# Calculated lattice parameter c and minimum direct gap of crystals of space group P-62m

The table below lists the lattice parameter c and minimum direct gap of 6 crystals of space group P-62m, calculated with LDA in VASP.

```
crystal	c (Å)	minimum direct gap (eV)
Rb5SeCl3	4.557	0.58
K5SeCl3	4.362	0.60
Cs5SeCl3	4.762	0.78
B6PN5	6.555	0.90
GaBN2	6.281	2.20
AlBN2	6.203	2.46
```

Of all entries, AlBN2 has the largest minimum direct gap (2.46 eV), while Rb5SeCl3 has the smallest (0.58 eV). The lattice parameter c and the minimum direct gap broadly follow each other in this table: where one is larger, the other is mostly larger. Against the tendency, the minimum direct gap of B6PN5 is smaller than that of AlBN2 (0.90 eV against 2.46 eV), even though B6PN5 has the larger lattice parameter c (6.555 Å against 6.203 Å). For K5SeCl3 0.60 eV, Rb5SeCl3 0.58 eV, Cs5SeCl3 0.78 eV, where one element moves down a group, the minimum direct gap shows no steady trend. For the 3 entries that contain selenium, the minimum direct gap averages 0.65 eV. The remaining entries average 1.85 eV.